The band gaps of some crystals of space group R-3m

Below are 11 crystals of space group R-3m. Their band gaps come from calculations with HSE06@PBE in GPAW. The relaxation of the structures was done beforehand, with PBE. We did not calculate the mean atomic mass. It comes directly from the formula of each crystal.

```
crystal,band gap (eV),mean atomic mass (u)
RbLaS2,3.55,72.1
KBiS2,2.09,78.0
LiAlO2,7.95,16.5
K2TaNbO6,3.58,44.8
LiBiSe2,1.47,93.5
NaYS2,3.42,44.0
MgZrN2,2.21,35.9
Sr2HN,2.90,47.6
LiBiS2,1.99,70.0
NaBiS2,2.09,74.0
HfSn3S8,1.54,65.9
```

There is a trend in the table. Crystals with a higher mean atomic mass tend to have a smaller band gap. The trend does not hold for RbLaS2 and MgZrN2. RbLaS2 has a mean atomic mass of 72.1 u and MgZrN2 one of 35.9 u. Still, the band gap of RbLaS2 is larger: 3.55 eV against 2.21 eV. KBiS2 and HfSn3S8 are also an exception. KBiS2 has the higher mean atomic mass (78.0 u against 65.9 u), but its band gap is larger (2.09 eV against 1.54 eV). Of the crystals in the table, 4 contain bismuth. On average, their band gap is 1.91 eV. For the remaining ones it is 3.59 eV. The largest band gap belongs to LiAlO2, with 7.95 eV. The smallest band gap belongs to LiBiSe2, with 1.47 eV.